Results for crystals of space group Pm-3m that contain carbon: Poisson's ratio and lattice parameter a

Below are 13 crystals of space group Pm-3m that contain carbon, each with its Poisson's ratio and lattice parameter a as calculated with PBEsol in GPAW.

```
crystal,Poisson's ratio,a (Å)
Ti3AuC,0.2363,4.138
Sc3PbC,0.1863,4.504
ZrTa3C4,0.2112,4.492
Fe3SnC,0.2553,3.798
Y3TlC,0.1799,4.855
Mn3InC,0.2629,3.866
Sc3TlC,0.1736,4.496
ZnCo3C,0.2843,3.696
Sc3SnC,0.1826,4.479
Fe3GeC,0.2651,3.708
Sc3InC,0.1732,4.499
ScCo3C,0.2996,3.770
Zr3VC4,0.2123,4.552
```

The lattice parameter a ranges from 3.696 Å for ZnCo3C to 4.855 Å for Y3TlC. Crystals with a higher Poisson's ratio mostly have a smaller lattice parameter a. Zr3VC4 departs from this tendency: its Poisson's ratio is higher than that of Sc3TlC (0.2123 against 0.1736), yet its lattice parameter a is larger (4.552 Å against 4.496 Å). Likewise, Y3TlC reaches a higher Poisson's ratio than Sc3InC, 0.1799 compared with 0.1732, while its lattice parameter a is larger, with 4.855 Å for Y3TlC and 4.499 Å for Sc3InC.